### Computed mean nearest-neighbour distance, work function and density of states near the Fermi level for sheets that contain sulfur

We calculated the mean nearest-neighbour distance, work function and density of states near the Fermi level of 7 sheets that contain sulfur with vdW-DF-C09 in SIESTA. The results are collected in the table.

```json
[
  {"crystal": "TaWMoS6", "form": "single layer", "mean nearest-neighbour distance (Å)": 2.418, "work function (eV)": 5.82, "DOS within 0.2 eV of the Fermi level (states/eV per atom)": 0.4},
  {"crystal": "VWMoS6", "form": "single layer", "mean nearest-neighbour distance (Å)": 2.380, "work function (eV)": 5.83, "DOS within 0.2 eV of the Fermi level (states/eV per atom)": 0.5},
  {"crystal": "NbWMoS6", "form": "single layer", "mean nearest-neighbour distance (Å)": 2.417, "work function (eV)": 5.88, "DOS within 0.2 eV of the Fermi level (states/eV per atom)": 0.4},
  {"crystal": "NbSn3S8", "form": "single layer", "mean nearest-neighbour distance (Å)": 2.537, "work function (eV)": 5.91, "DOS within 0.2 eV of the Fermi level (states/eV per atom)": 0.4},
  {"crystal": "NbMoS4", "form": "2 layers", "mean nearest-neighbour distance (Å)": 2.425, "work function (eV)": 6.06, "DOS within 0.2 eV of the Fermi level (states/eV per atom)": 0.5},
  {"crystal": "TaS2", "form": "2 layers", "mean nearest-neighbour distance (Å)": 2.469, "work function (eV)": 6.13, "DOS within 0.2 eV of the Fermi level (states/eV per atom)": 0.7},
  {"crystal": "Zr3SnS8", "form": "single layer", "mean nearest-neighbour distance (Å)": 2.567, "work function (eV)": 6.42, "DOS within 0.2 eV of the Fermi level (states/eV per atom)": 0.1}
]
```

In general, the work function is larger where the mean nearest-neighbour distance is larger. The tendency fails for TaWMoS6 and VWMoS6. Although TaWMoS6 has the larger mean nearest-neighbour distance, 2.418 Å against 2.380 Å, its work function of 5.82 eV is smaller than the 5.83 eV of VWMoS6. The mean work function is 5.84 eV for the 3 crystals that contain tungsten and 6.13 eV for all others.